# Computed mean nearest-neighbour distance and band gap of sheets that contain selenium

Calculations with r2SCAN in VASP supplied the mean nearest-neighbour distance and band gap of the 13 sheets that contain selenium shown in the table.

```
crystal       mean nearest-neighbour distance (Å)  band gap (eV)
PbSb2Te2Se2                                2.9490           0.15
HfSn2Se3S3                                 2.5872           0.78
HfVTe2Se2                                  2.6407           0.00
Sc3BiTe3Se3                                2.7544           1.40
NbMoSe2S2                                  2.4637           0.00
Mo4Te2Se5S                                 2.5294           1.43
Pt4Te4SeS3                                 2.5340           1.12
TiSnTe2Se2                                 2.6714           0.00
ZrHf3SeS7                                  2.5503           1.41
NbW3Te3Se4S                                2.5418           0.00
HfSnSe4                                    2.6830           0.00
GeBi2Se4                                   2.8204           0.19
Ga3Tl3Te2Se4                               2.5822           0.77
```

Among the crystals listed, PbSb2Te2Se2 has the largest mean nearest-neighbour distance, at 2.9490 Å, and NbMoSe2S2 the smallest mean nearest-neighbour distance, at 2.4637 Å. Knowing the band gap of one of these crystals gives little indication of its mean nearest-neighbour distance.